Table of minimum optical phonon frequency, c-axis Drude plasma energy, density of states near the Fermi level and maximum zone-centre phonon frequency without LO shift for crystals of two elements

This table holds calculated values of the minimum optical phonon frequency, c-axis Drude plasma energy, density of states near the Fermi level and maximum zone-centre phonon frequency without LO shift for 7 crystals of two elements. All calculations used r2SCAN and were run in the unnamed plane-wave code.

| crystal | structure | min. optical phonon at Γ (cm⁻¹) | c-axis Drude plasma energy (eV) | DOS within 0.2 eV of the Fermi level (states/eV per atom) | max. phonon at Γ, no LO shift (cm⁻¹) |
|---|---|---|---|---|---|
| Ti2N | CdI2 type | 197 | 4.29 | 0.96 | 571.31 |
| PdPt3 | I4/mmm | 104 | 6.19 | 1.76 | 201.10 |
| TaC | WC type | 485 | 4.35 | 0.78 | 500.17 |
| SrSi2 | I4_1/amd | 125 | 2.80 | 0.27 | 425.29 |
| NbP | WC type | 313 | 2.63 | 0.23 | 366.16 |
| Y2C | R-3m | 129 | 1.40 | 0.77 | 401.25 |
| TiNb3 | P4/mmm | 97 | 6.28 | 1.59 | 229.98 |

PdPt3 has the highest density of states near the Fermi level in the table, 1.76 states/eV per atom, and NbP the lowest, 0.23 states/eV per atom. The density of states near the Fermi level and the c-axis Drude plasma energy broadly follow each other in this table: where one is higher, the other is mostly higher. An example that does not fit is Ti2N, whose density of states near the Fermi level (0.96 states/eV per atom) is higher than that of TaC (0.78 states/eV per atom), although its c-axis Drude plasma energy (4.29 eV) is lower than that of TaC (4.35 eV). Compare TaC (density of states near the Fermi level 0.78 states/eV per atom, c-axis Drude plasma energy 4.35 eV) with Y2C (density of states near the Fermi level 0.77 states/eV per atom, c-axis Drude plasma energy 1.40 eV): close in the first, clearly apart in the second.